This table lists the net spin moment per atom and band gap of 7 crystals that contain chlorine, as calculated with PBEsol in GPAW. Before these calculations, all structures were relaxed with rev-vdW-DF2. No calculation is involved in the mean atomic mass, which is taken from the formula.

| crystal | structure | net moment per atom (μB) | mean atomic mass (u) | band gap (eV) |
|---|---|---|---|---|
| FeClO | P2/c | 0.0 | 35.8 | 0.17 |
| ScFeCl6 | R3 | 0.6 | 39.2 | 0.68 |
| MnCl2 | R-3m | 0.0 | 41.9 | 1.73 |
| MnGeCl6 | R3 | 0.6 | 42.5 | 0.70 |
| CoCl2 | R-3m | 1.0 | 43.3 | 0.00 |
| Co3BrCl5 | Cm | 1.0 | 48.2 | 0.00 |
| Mn2As3P2Cl3 | P31m | 0.9 | 50.3 | 0.00 |

The table shows a tendency for a larger band gap to go along with a smaller net spin moment per atom. Compared with FeClO, MnGeCl6 has the larger band gap (0.70 eV against 0.17 eV), yet its net spin moment per atom, at 0.6 μB against 0.0 μB, is larger. Averaged over the 3 crystals that contain manganese, the band gap is 0.81 eV. For the rest it is 0.21 eV.